Computed volume per atom, density and formation energy for crystals that contain silicon

Here are the calculated volume per atom, density and formation energy of 15 crystals that contain silicon. Method: PBEsol, run in VASP. The mean atomic mass is not a calculated result. It follows from the formula.

```
crystal              volume per atom (Å³)  mean atomic mass (u)  density (g/cm³)  formation energy (eV/atom)
ZrSiSe4 (I4_1/amd)                 24.464                 72.53              4.9                       −0.76
Hf3Si2Ge2SnO16 (P1)                21.811                 46.32              3.5                       −2.56
Ag4SiGeS6 (P1)                     20.950                 60.38              4.8                       −0.30
Si3Sn3C2 (P3m1)                    17.510                 58.05              5.5                        0.22
Zr3Ta5Si8 (Pm)                     15.787                 87.69              9.2                       −0.67
TiSiGe (Pnma)                      14.762                 49.53              5.6                       −0.41
Ti3WSi4 (Pmm2)                     14.483                 54.97              6.3                       −0.47
NiPt4Mo2Si5 (Pm)                   14.428                 97.61             11.2                       −0.53
Hf2CoNi3Si4 (Cm)                   13.167                 70.43              8.9                       −0.82
ZrCo6SiGe5 (P-6m2)                 12.585                 64.31              8.5                       −0.46
Ni7PtSi6Ge2 (Pm)                   12.552                 57.48              7.6                       −0.55
Ni5PtSi4Ge2 (Pm)                   12.368                 62.18              8.3                       −0.45
HgSiO3 (C2/m)                      11.674                 55.33              7.9                       −1.68
Ti2SiSnO8 (I-4m2)                  10.775                 30.88              4.8                       −2.45
Si3N4 (P6_3/m)                     10.476                 20.04              3.2                       −1.26
```

NiPt4Mo2Si5 has the highest density, at 11.2 g/cm³. Si3N4 has the lowest density, at 3.2 g/cm³. Where the density is higher, the mean atomic mass is usually higher too. Compare HgSiO3 and ZrSiSe4. HgSiO3 has a higher density (7.9 g/cm³, against 4.9 g/cm³ for ZrSiSe4), but a lower mean atomic mass (55.33 u, against 72.53 u). The volume per atom of ZrSiSe4 is 24.464 Å³, and that of HgSiO3 is 11.674 Å³. This is why ZrSiSe4 is less dense despite its heavier atoms. Density is mean atomic mass divided by volume per atom. For the 4 crystals that contain nickel, the density averages 9.0 g/cm³. The remaining crystals average 5.8 g/cm³.